# Computed volume per atom and formation energy, crystals that contain chromium

The table below lists the volume per atom and formation energy of 9 crystals that contain chromium, which we calculate with PBE in VASP. The formula gives the mean atomic mass, so no calculation enters it.

| crystal | mean atomic mass (u) | volume per atom (Å³) | formation energy (eV/atom) |
|---|---|---|---|
| CrGa5Fe4Co10 (R-3m) | 61 | 11.69 | −0.21 |
| TmMn2Cr2Fe8 (Immm) | 64 | 12.43 | 0.02 |
| Lu5Cr19C6 (Cmmm) | 64 | 12.54 | 0.07 |
| CrWTeO9 (P3m1) | 42 | 13.30 | −1.33 |
| Cr6AgGe4 (R-3m) | 65 | 13.76 | 0.11 |
| ErCr2Ga3 (Cmcm) | 80 | 17.07 | −0.10 |
| Nd2Cr3Co (Cmcm) | 84 | 18.66 | 0.31 |
| Ho3Cr3Ga (Cmcm) | 103 | 21.42 | 0.13 |
| Tb3Cr3Ag (Pnma) | 106 | 21.82 | 0.35 |

At the top of the range for formation energy stands Tb3Cr3Ag with 0.35 eV/atom. At the bottom stands CrWTeO9 with −1.33 eV/atom. Most crystals that have a higher formation energy also show a higher mean atomic mass. Compare Lu5Cr19C6 with ErCr2Ga3: Lu5Cr19C6 has the higher formation energy, 0.07 eV/atom against −0.10 eV/atom, while its mean atomic mass of 64 u is lower than the 80 u of ErCr2Ga3. Compared with measurement, PBE usually gives slightly larger volumes. The densities are then slightly too low.